Calculated quantities: minimum optical phonon frequency, elastic constant C33 and elastic constant C11. Set: 16 crystals of space group P3m1. Method: PET-OMat-S. Program: UPET 0.3.1.

```
crystal     min. optical phonon at Γ (cm⁻¹)  C33 (GPa)  C11 (GPa)
Zn3HgTe3S                             22.18         86         62
Be2CdHgTe4                            22.37         90         63
Ta3GeSn2                              26.99         48        126
Zn3Te2S                               37.21         97         85
VWC2                                  37.86        252        258
Cd2SeS                                39.46         80         71
Si5Ge3PbC3                            43.42        212        148
HfNb3Mo2C3                            45.08        370        381
Al5InP6                               47.89        160        138
NbW3CN3                               70.97        657        604
VSiSnC                                79.68        220         79
LaLuO3                                93.66        140        202
Ti2CoCuSn2                            93.70         99        192
Al6CoNiCu2                            95.45        268        217
NbWC                                 144.08        436        435
TiMoC                                191.61        371        393
```

The data show a tendency for a higher elastic constant C33 to go with a higher minimum optical phonon frequency. Compare VWC2 (elastic constant C33 252 GPa, minimum optical phonon frequency 37.86 cm⁻¹) with Ti2CoCuSn2 (elastic constant C33 99 GPa, minimum optical phonon frequency 93.70 cm⁻¹). Here the crystal with the higher elastic constant C33 has the lower minimum optical phonon frequency. Mean minimum optical phonon frequency: 27.25 cm⁻¹ for the 3 crystals that contain tellurium, 77.68 cm⁻¹ for the remaining crystals.